This table gives band gap and isotopically pure lattice thermal conductivity at 300 K for 15 crystals that contain nitrogen. Calculations done in the unnamed code at the r2SCAN level. The mean atomic mass column comes from the formula, not from the calculations.

```
crystal           band gap (eV)  mean atomic mass (u)  lattice thermal conductivity at 300 K, single isotopes (W/(m K))
Mg2PN3 (Cmc2_1)           4.299                 20.27                                                             28.15
Al2PN (Pmn2_1)            0.665                 24.74                                                             35.56
ScAlN2 (Pmmn)             1.277                 24.99                                                             11.41
GaAl3N4 (R3m)             3.549                 25.84                                                            138.69
Mg2AsN3 (Cmc2_1)          3.260                 27.59                                                             43.40
Ti2N2O (I4/mmm)           0.990                 27.95                                                             25.59
Si3Ge3N8 (R-3m)           2.270                 29.59                                                             52.43
Al3InN4 (Amm2)            2.424                 31.47                                                             83.29
Zn2PN3 (Cmc2_1)           3.123                 33.96                                                             29.95
Mg2SbN3 (Cmc2_1)          1.981                 35.40                                                             41.24
YScN2 (Pmmn)              0.448                 40.47                                                             10.19
AlGa3InN5 (R3m)           1.166                 42.10                                                             74.53
Y2Sc2InN5 (C2/m)          1.154                 45.26                                                              6.12
Ga3In2N5 (I-4m2)          0.862                 50.88                                                             84.05
GaIn3N4 (P6_3mc)          0.418                 58.78                                                             61.41
```

Isotopically pure lattice thermal conductivity at 300 K and band gap do not follow each other here in any clear way.